# Calculated minimum direct gaps of crystals that contain silver

Below we give the minimum direct gaps for 9 crystals that contain silver, as calculated with PBEsol in FLEUR. Before computing these values, we optimize the structures with PBE. We derive the mean atomic mass from each formula, independently of the calculations.

| crystal | minimum direct gap (eV) | mean atomic mass (u) |
|---|---|---|
| Ag4SeS (Amm2) | 0.6 | 90 |
| In2Ag2IBr2Cl (P4mm) | 1.7 | 96 |
| Rb3K3Ag2O2 (P-4m2) | 0.2 | 62 |
| Li7AgO4 (R-3m) | 2.6 | 18 |
| Cs2InAgCl6 (Fm-3m) | 0.9 | 70 |
| BaZrAg2Te4 (Cmm2) | 1.5 | 119 |
| AgAsS2 (R-3m) | 1.0 | 62 |
| Na2LiAg2F5 (Imm2) | 1.2 | 36 |
| AlGaAg2Te4 (I-4) | 0.5 | 103 |

The minimum direct gap ranges from 0.2 eV for Rb3K3Ag2O2 to 2.6 eV for Li7AgO4. In this set, the mean atomic mass does not follow the minimum direct gap in any evident way.